Using UPET 0.3.1 with PET-OMat-S, we calculated the mean nearest-neighbour distance, elastic constant C11 and elastic constant C13 of 9 crystals of space group I-4m2. The results are tabulated here.

| crystal | mean nearest-neighbour distance (Å) | C11 (GPa) | C13 (GPa) |
|---|---|---|---|
| HfNiRuSi2 | 2.445 | 261 | 132.15 |
| MgCu4O5 | 1.962 | 188 | 125.58 |
| AlIn2N3 | 2.055 | 256 | 112.74 |
| LaCoCuGe2 | 2.586 | 170 | 73.00 |
| CaFeCoSb2 | 2.665 | 113 | 61.89 |
| AlIn2P3 | 2.485 | 122 | 49.93 |
| Ga2SbAs2P | 2.517 | 76 | 42.97 |
| AlIn2As3 | 2.587 | 99 | 40.67 |
| AlIn2Sb3 | 2.792 | 71 | 31.18 |

In general, elastic constant C11 and elastic constant C13 rise together in this set. For AlIn2N3 and MgCu4O5, the trend is reversed: 256 GPa against 188 GPa in elastic constant C11, but 112.74 GPa against 125.58 GPa in elastic constant C13, so the elastic constant C13 of AlIn2N3 is lower.

Elastic constants C13 range from 31.18 GPa for AlIn2Sb3 to 132.15 GPa for HfNiRuSi2. On average, elastic constant C13 is 45.35 GPa for the 3 crystals that contain antimony and 89.01 GPa for the rest.